For 12 crystals of space group Cmmm, the minimum direct gaps were calculated in GPAW at the MS2 level and are listed in the table. The crystal structures were relaxed beforehand with PBE. Unlike the other columns, the mean atomic mass needs no calculation and follows from the formula.

```
crystal	mean atomic mass (u)	minimum direct gap (eV)
TiSiO4	23	1.482
SiGeO4	27	3.098
ZrSiO4	31	1.755
TiGeO4	31	1.580
SnSiO4	35	2.232
NbGaO4	38	1.862
ZrGeO4	38	1.593
Sc2GaInN4	41	0.628
GeSnO4	43	0.949
YSc2InN4	44	1.124
HfSiO4	45	2.136
HfGeO4	53	1.756
```

At the two ends of the minimum direct gap range are SiGeO4, with 3.098 eV, and Sc2GaInN4, with 0.628 eV. In this set, the mean atomic mass does not follow the minimum direct gap in any clear way. Close in minimum direct gap (1.755 eV against 1.756 eV), ZrSiO4 and HfGeO4 still differ clearly in mean atomic mass (31 u against 53 u). The minimum direct gap increases step by step down the group: TiSiO4 1.482 eV, ZrSiO4 1.755 eV, HfSiO4 2.136 eV.